**Films that contain nickel: surface energy and mean nearest-neighbour distance from calculation**

All values of surface energy and mean nearest-neighbour distance in this table come from PET-OMat-S calculations performed with UPET on 17 films that contain nickel.

```
crystal          crystal structure    film  surface energy (J/m²)  mean nearest-neighbour distance (Å)
In3NiPd(11-20)                P3m1   8.9 Å                  0.770                                 2.68
VNi2(001)                     Immm  15.0 Å                  2.519                                 2.50
FeNi2(110)                  I4/mmm   7.0 Å                  2.445                                 2.46
CoNi2Si6(11-20)              P-3m1   7.6 Å                  1.366                                 2.31
Co2NiSi6(101)               I4/mmm   7.4 Å                  1.561                                 2.30
NiCu6(100)                    C2/m   8.4 Å                  1.656                                 2.49
NiPdGe2(010)                P2_1/m   5.2 Å                  1.091                                 2.38
AlNi2As(100)                Pmn2_1   7.0 Å                  1.392                                 2.34
CoNiSi2(001)                  P2_1   8.9 Å                  1.171                                 2.31
Ni3Sn4(001)                   C2/m  15.0 Å                  0.844                                 2.58
TiAl6Ni(010)                  C2/m   9.8 Å                  1.240                                 2.61
NiRuGe2(100)                Pmn2_1   9.4 Å                  1.414                                 2.40
CoNiCuMo(100)                I-4m2   7.2 Å                  2.353                                 2.45
LaGa2Ni(100)                  Cmmm   6.4 Å                  1.014                                 2.58
ZnNiTe2(10-10)               P-3m1  11.0 Å                  0.179                                 2.66
NiS(001)                 rock salt   9.3 Å                  0.231                                 2.28
CoNi2Cu2(110)               I4/mmm   6.9 Å                  2.106                                 2.43
```

Here the mean nearest-neighbour distance and the surface energy appear to be largely unrelated.